Table of effective electron mass and band gap for crystals that contain caesium

We calculated the effective electron mass and band gap of 10 crystals that contain caesium. The method was r2SCAN. The program was Quantum ESPRESSO 7.5. The results are collected in the table below. Before these calculations, the structures were relaxed. The method used for that step was PBE. The mean atomic mass was not computed by the program. It is simply worked out from the formula.

<table>
<tr><th>crystal</th><th>electron mass (mₑ)</th><th>mean atomic mass (u)</th><th>band gap (eV)</th></tr>
<tr><td>CsLi3O2 (P-3m1)</td><td>0.50</td><td>31.0</td><td>2.4</td></tr>
<tr><td>Cs2PdCl6 (Fm-3m)</td><td>1.14</td><td>65.0</td><td>1.6</td></tr>
<tr><td>CsH (CsCl type)</td><td>0.39</td><td>67.0</td><td>3.1</td></tr>
<tr><td>CsRbCl2 (P4/mmm)</td><td>0.37</td><td>72.3</td><td>5.5</td></tr>
<tr><td>Cs3Rb2KBr3Cl3 (Cmm2)</td><td>0.35</td><td>79.6</td><td>4.8</td></tr>
<tr><td>CsAg3O2 (P-3m1)</td><td>1.16</td><td>81.4</td><td>1.6</td></tr>
<tr><td>Cs3BrCl2 (P-6m2)</td><td>0.42</td><td>91.6</td><td>4.8</td></tr>
<tr><td>Cs2O (R-3m)</td><td>0.42</td><td>93.9</td><td>0.8</td></tr>
<tr><td>Cs2IBr (P4/mmm)</td><td>0.32</td><td>118.2</td><td>4.3</td></tr>
<tr><td>CsAu3O2 (P-3m1)</td><td>1.33</td><td>126.0</td><td>2.2</td></tr>
</table>

A pattern appears when we sort by effective electron mass. As the effective electron mass becomes larger, the band gap mostly becomes smaller. Some crystals may break the pattern. Be careful with this trend. For CsAu3O2, the effective electron mass is 1.33 mₑ and the band gap is 2.2 eV. For Cs2O, the effective electron mass is 0.42 mₑ and the band gap is 0.8 eV. Here the larger effective electron mass comes with a band gap that is larger. The band gap is largest for CsRbCl2. Its value is 5.5 eV. The band gap is smallest for Cs2O. Its value is 0.8 eV.